The table below gives the minimum direct gaps of 14 crystals of space group P3m1, as calculated with HSE06 in VASP. Before these calculations, the structures were relaxed with a different method, r2SCAN. It should be understood that the mean atomic mass follows from the formula and is not a calculated result.

| crystal | minimum direct gap (eV) | mean atomic mass (u) |
|---|---|---|
| AlBPN | 2.24 | 21 |
| YSc3Al2O9 | 4.70 | 28 |
| ScAlInN3 | 1.99 | 38 |
| Y2AlGaN4 | 2.89 | 41 |
| AlGaInN3 | 1.98 | 42 |
| Al2GaInP4 | 1.97 | 45 |
| AlGaInP3 | 2.01 | 51 |
| Zn4SeS3 | 2.82 | 55 |
| Al2SbAs | 1.01 | 63 |
| MgZn2Se3 | 2.65 | 65 |
| BeCd2Se3 | 1.88 | 78 |
| Ge5SnTeSe5 | 0.79 | 84 |
| Cd4Te2SeS | 0.98 | 102 |
| SnPb5TeSe5 | 0.69 | 140 |

Of the crystals in the table, YSc3Al2O9 has the largest minimum direct gap, at 4.70 eV, and SnPb5TeSe5 the smallest, at 0.69 eV. In general, a higher mean atomic mass is accompanied by a smaller minimum direct gap, though the relation is not strict.

The tendency does not hold for Zn4SeS3 and ScAlInN3. With a mean atomic mass of 55 u, Zn4SeS3 lies above ScAlInN3 at 38 u, yet the minimum direct gap of Zn4SeS3 is larger, with 2.82 eV against 1.99 eV. Another departure concerns MgZn2Se3 and AlGaInN3. Although MgZn2Se3 possesses the higher mean atomic mass of the two, 65 u as opposed to 42 u, its minimum direct gap of 2.65 eV is larger than that of AlGaInN3, which is 1.98 eV. The 3 crystals that contain tellurium have a mean minimum direct gap of 0.82 eV, while the remaining crystals have a mean of 2.38 eV.